The table below lists the density of states near the Fermi level and surface energy of 12 films that contain aluminium, calculated with PBE in VASP.

```json
[
  {"crystal": "AlCo(11-20)", "crystal structure": "R-3m", "film": "6.8 Å", "DOS within 0.2 eV of the Fermi level (states/eV per atom)": 1.0, "surface energy (J/m²)": 1.85},
  {"crystal": "AlGaCo2(110)", "crystal structure": "P4/mmm", "film": "8.1 Å", "DOS within 0.2 eV of the Fermi level (states/eV per atom)": 0.8, "surface energy (J/m²)": 1.78},
  {"crystal": "Al2CoNi(100)", "crystal structure": "I4/mmm", "film": "8.1 Å", "DOS within 0.2 eV of the Fermi level (states/eV per atom)": 0.6, "surface energy (J/m²)": 1.72},
  {"crystal": "Ti3Al2Ga(001)", "crystal structure": "P2/m", "film": "6.9 Å", "DOS within 0.2 eV of the Fermi level (states/eV per atom)": 1.3, "surface energy (J/m²)": 1.72},
  {"crystal": "AlNiCu(010)", "crystal structure": "Cm", "film": "6.8 Å", "DOS within 0.2 eV of the Fermi level (states/eV per atom)": 0.7, "surface energy (J/m²)": 1.70},
  {"crystal": "Al2CoCu(010)", "crystal structure": "Pmc2_1", "film": "5.1 Å", "DOS within 0.2 eV of the Fermi level (states/eV per atom)": 0.8, "surface energy (J/m²)": 1.57},
  {"crystal": "Al2Cu2Pt(001)", "crystal structure": "C2/m", "film": "13.4 Å", "DOS within 0.2 eV of the Fermi level (states/eV per atom)": 0.3, "surface energy (J/m²)": 1.42},
  {"crystal": "Al3Pd2(0001)", "crystal structure": "P-3m1", "film": "5.2 Å", "DOS within 0.2 eV of the Fermi level (states/eV per atom)": 0.4, "surface energy (J/m²)": 1.35},
  {"crystal": "AlCu(001)", "crystal structure": "Pmmn", "film": "10.3 Å", "DOS within 0.2 eV of the Fermi level (states/eV per atom)": 0.4, "surface energy (J/m²)": 1.26},
  {"crystal": "TiAl4(11-20)", "crystal structure": "R-3m", "film": "8.8 Å", "DOS within 0.2 eV of the Fermi level (states/eV per atom)": 0.7, "surface energy (J/m²)": 1.22},
  {"crystal": "ZnAl4Cu(100)", "crystal structure": "I422", "film": "9.3 Å", "DOS within 0.2 eV of the Fermi level (states/eV per atom)": 0.4, "surface energy (J/m²)": 0.99},
  {"crystal": "Al3NiAg2(110)", "crystal structure": "P4/mmm", "film": "6.3 Å", "DOS within 0.2 eV of the Fermi level (states/eV per atom)": 0.4, "surface energy (J/m²)": 0.97}
]
```

Crystals with a higher surface energy tend to have a higher density of states near the Fermi level as well. Al2Cu2Pt(001) and TiAl4(11-20) run against this tendency. Al2Cu2Pt(001) has the higher surface energy of the two (1.42 J/m² against 1.22 J/m²), yet its density of states near the Fermi level is lower (0.3 states/eV per atom against 0.7 states/eV per atom). Although the surface energy is almost identical for Ti3Al2Ga(001) and AlNiCu(010), at 1.72 J/m² and 1.70 J/m², their density of states near the Fermi level differs markedly: 1.3 states/eV per atom against 0.7 states/eV per atom. The highest surface energy in the table belongs to AlCo(11-20), at 1.85 J/m². The lowest belongs to Al3NiAg2(110), at 0.97 J/m². For the 4 entries that contain cobalt, the surface energy averages 1.73 J/m². The remaining entries average 1.33 J/m².